## Density of states near the Fermi level, net spin moment per atom, Fermi velocity and degree of spin polarisation near the Fermi level across a set of crystals of two elements

What follows is a table of 7 crystals of two elements together with their density of states near the Fermi level, net spin moment per atom, Fermi velocity and degree of spin polarisation near the Fermi level. The values are not measured but calculated, using WC as implemented in Elk. All structures had first been relaxed with PBE, and the present calculations were carried out on these relaxed structures.

| crystal | structure | DOS within 0.2 eV of the Fermi level (states/eV per atom) | net moment per atom (μB) | mean Fermi velocity (×10⁵ m/s) | degree of spin polarisation (%) |
|---|---|---|---|---|---|
| TbTe | WC type | 3.596 | 3.091 | 0.706 | 66 |
| CrN | rock salt | 1.259 | 1.157 | 2.154 | 68 |
| FePd3 | Cu3Au type | 0.873 | 1.064 | 3.005 | 45 |
| Mn3Al | Fm-3m | 1.435 | 0.599 | 1.621 | 27 |
| VFe | CsCl type | 1.306 | 0.394 | 2.829 | 61 |
| TiCo | CsCl type | 1.006 | 0.388 | 3.199 | 26 |
| AlFe | CsCl type | 1.105 | 0.353 | 3.115 | 74 |

As far as this set of crystals is concerned, the density of states near the Fermi level gives no clear indication of the degree of spin polarisation near the Fermi level. The degrees of spin polarisation near the Fermi level range from 26 % for TiCo up to 74 % for AlFe.